Here you will find 13 films with (11-20) faces, each with its ionisation energy, electron affinity and minimum direct gap. None of these values are measured. They come from HSE06@PBE calculations run in GPAW. The atomic positions and cell shapes were taken from a prior relaxation with PBEsol.

| crystal | crystal structure | film | ionisation energy (eV) | electron affinity (eV) | minimum direct gap (eV) |
|---|---|---|---|---|---|
| Cd2SeS(11-20) | R3m | 4.2 Å | 6.4 | 3.6 | 2.84 |
| HfSiC2(11-20) | P6_3mc | 6.7 Å | 4.2 | 2.4 | 1.82 |
| Li2HCl(11-20) | R-3m | 5.0 Å | 5.8 | 1.5 | 4.39 |
| BN(11-20) | wurtzite | 10.2 Å | 7.6 | 2.1 | 5.81 |
| SrCdF4(11-20) | R-3m | 5.9 Å | 8.2 | 2.2 | 6.24 |
| LiTaO3(11-20) | R3c | 5.1 Å | 7.5 | 1.8 | 5.67 |
| TlBiTeSe(11-20) | R3m | 6.6 Å | 4.6 | 4.0 | 0.75 |
| AlGaO3(11-20) | R-3 | 7.3 Å | 8.4 | 4.3 | 4.07 |
| SrPbF4(11-20) | R-3m | 6.2 Å | 6.9 | 1.1 | 5.83 |
| Cd2TeSe(11-20) | R3m | 11.1 Å | 5.8 | 4.0 | 1.88 |
| AlGaSbAs(11-20) | P3m1 | 8.3 Å | 5.3 | 3.8 | 1.92 |
| GaAs(11-20) | wurtzite | 10.0 Å | 5.5 | 3.7 | 1.92 |
| Y2O3(11-20) | P-3m1 | 5.5 Å | 5.1 | 1.4 | 3.75 |

The highest ionisation energy here is that of AlGaO3(11-20), 8.4 eV, and the lowest is that of HfSiC2(11-20), 4.2 eV. Across the table, a larger minimum direct gap tends to go with a higher ionisation energy.

Compare SrPbF4(11-20) with AlGaO3(11-20). Although SrPbF4(11-20) has the larger minimum direct gap (5.83 eV, against 4.07 eV), its ionisation energy of 6.9 eV is lower than the 8.4 eV of AlGaO3(11-20). The same happens for Y2O3(11-20) and Cd2TeSe(11-20). Although Y2O3(11-20) has a larger minimum direct gap (3.75 eV, against 1.88 eV for Cd2TeSe(11-20)), its ionisation energy is lower, at 5.1 eV compared with 5.8 eV.